The table lists the volume per atom and minimum optical phonon frequency of 11 crystals that contain mercury. All values were calculated with PBEsol in GPAW 26.7.0.

```
crystal      structure  volume per atom (Å³)  min. optical phonon at Γ (cm⁻¹)
Cd2HgTe2Se        P3m1                  32.1                            22.66
Cd3HgTe3S           Pm                  31.6                            23.64
Zn3HgTe2Se2       Pmm2                  26.5                            25.53
Cd2HgSe3         I-4m2                  28.4                            27.04
MgCdHgS3          P3m1                  24.2                            29.37
HgGeSe2         Pmn2_1                  23.4                            30.55
SrCaHg2        Heusler                  28.3                            49.00
Hg2Ir           P4/mmm                  21.1                            69.52
Na2HgSn          F-43m                  23.4                            77.00
Li2HgSn          F-43m                  19.0                           107.96
HgF2          fluorite                  14.2                           192.76
```

Crystals with a larger volume per atom mostly have a lower minimum optical phonon frequency. This is a trend, not a strict rule. Compare SrCaHg2 with MgCdHgS3. The volume per atom is larger for SrCaHg2 (28.3 Å³) than for MgCdHgS3 (24.2 Å³). But the minimum optical phonon frequency of SrCaHg2 (49.00 cm⁻¹) is higher than that of MgCdHgS3 (29.37 cm⁻¹). In the table, the minimum optical phonon frequency ranges from 22.66 cm⁻¹ for Cd2HgTe2Se to 192.76 cm⁻¹ for HgF2. So HgF2 has the highest minimum optical phonon frequency and Cd2HgTe2Se the lowest minimum optical phonon frequency.